We calculated maximum atomic spin moment and surface energy for 12 films that contain chromium with PBEsol, using VASP, and put the results in the table below.

\begin{tabular}{lrrrr}
\hline
crystal & crystal structure & film & max. spin moment of an atom (μB) & surface energy (J/m²) \\
\hline
CrB2(10-11) & P6/mmm & 7.7 Å & 0.3 & 1.57 \\
CrFeAs2(010) & Pmc2\_1 & 6.0 Å & 2.0 & 2.01 \\
Nb2CrCN2(001) & Immm & 9.2 Å & 2.2 & 1.98 \\
TiCrN2(110) & P4/mmm & 6.2 Å & 2.7 & 1.40 \\
LuCrO3(100) & Pnma & 5.5 Å & 2.7 & 1.69 \\
YCrO3(001) & Pnma & 10.4 Å & 2.7 & 1.66 \\
NaCrS2(11-20) & R-3m & 7.1 Å & 2.9 & 0.88 \\
TaCrO4(100) & Pmn2\_1 & 4.5 Å & 3.0 & 1.58 \\
CrPtTe2(11-20) & P-3m1 & 8.3 Å & 3.0 & 0.52 \\
CrSb2(010) & Pnnm & 6.8 Å & 3.3 & 0.99 \\
CrSn2(0001) & P6\_422 & 5.0 Å & 3.5 & 0.59 \\
Mn2CrSe3(100) & Immm & 3.7 Å & 4.2 & 0.58 \\
\hline
\end{tabular}

Surface energy and maximum atomic spin moment mostly pull in opposite directions in this table. One exception is LuCrO3(100) against CrB2(10-11): LuCrO3(100) has the higher surface energy (1.69 J/m² versus 1.57 J/m²), but its maximum atomic spin moment is larger, 2.7 μB versus 0.3 μB. TaCrO4(100) and TiCrN2(110) don't follow it either: TaCrO4(100) has the higher surface energy, 1.58 J/m² to 1.40 J/m² for TiCrN2(110), but a maximum atomic spin moment of 3.0 μB, which is larger than the 2.7 μB of TiCrN2(110). If you split off the 3 crystals that contain oxygen, their average surface energy is 1.64 J/m², compared with 1.17 J/m² for the others. If you only looked at surface energy, you'd call CrB2(10-11) (1.57 J/m²) and TaCrO4(100) (1.58 J/m²) alike. Their maximum atomic spin moment of 0.3 μB and 3.0 μB says otherwise. The highest surface energy in the table belongs to CrFeAs2(010), at 2.01 J/m², and the lowest to CrPtTe2(11-20), at 0.52 J/m².